Crystals of space group R-3 compared by entropy at 298 K, mean nearest-neighbour distance and elastic constant C33

This covers 18 crystals of space group R-3. The entropy at 298 K, mean nearest-neighbour distance and elastic constant C33 in the table were all obtained from PET-OMAD-S calculations in UPET. Bear in mind that some of these crystals exist only on paper, and calculations like these don't show which ones can be made.

| crystal | entropy at 298 K (J/(K·mol of atoms)) | mean nearest-neighbour distance (Å) | C33 (GPa) |
|---|---|---|---|
| MgTiS3 | 27.55 | 2.41 | 113.55 |
| MgGeS3 | 26.39 | 2.41 | 112.96 |
| ZnPdF6 | 23.65 | 1.94 | 91.50 |
| KSbO3 | 21.97 | 2.13 | 83.95 |
| NaNbO3 | 20.62 | 1.99 | 91.94 |
| NaSbO3 | 20.14 | 2.07 | 85.40 |
| TiZnO3 | 19.08 | 1.90 | 242.81 |
| LiNbO3 | 18.96 | 1.93 | 112.58 |
| CaCdC2O6 | 18.95 | 1.50 | 90.55 |
| CaZnC2O6 | 17.78 | 1.48 | 107.53 |
| MgCdC2O6 | 16.45 | 1.47 | 117.62 |
| CaMgGe2O6 | 16.14 | 1.94 | 174.95 |
| CaMgC2O6 | 16.06 | 1.48 | 106.84 |
| CaSnB2O6 | 15.48 | 1.55 | 143.22 |
| MgTiO3 | 15.29 | 1.90 | 253.53 |
| ZnSiO3 | 14.49 | 1.82 | 303.52 |
| MgGeO3 | 14.44 | 1.90 | 272.67 |
| MgSiO3 | 11.06 | 1.82 | 346.54 |

At the top end for elastic constant C33 is MgSiO3 with 346.54 GPa. At the bottom is KSbO3 with 83.95 GPa. The entropy at 298 K and the elastic constant C33 tend to move in opposite directions here. Where the entropy at 298 K is higher, the elastic constant C33 is usually lower. MgTiS3 and CaCdC2O6 go against it. The entropy at 298 K of MgTiS3 is higher than that of CaCdC2O6 (27.55 J/(K·mol of atoms) and 18.95 J/(K·mol of atoms)), but the elastic constant C33 of MgTiS3 is higher: 113.55 GPa compared with 90.55 GPa. TiZnO3 and CaMgC2O6 are another exception: TiZnO3 has the higher entropy at 298 K (19.08 J/(K·mol of atoms) against 16.06 J/(K·mol of atoms)), but its elastic constant C33 is higher (242.81 GPa against 106.84 GPa). TiZnO3 and LiNbO3 have nearly the same entropy at 298 K (19.08 J/(K·mol of atoms) and 18.96 J/(K·mol of atoms)), but clearly different values of elastic constant C33: 242.81 GPa and 112.58 GPa.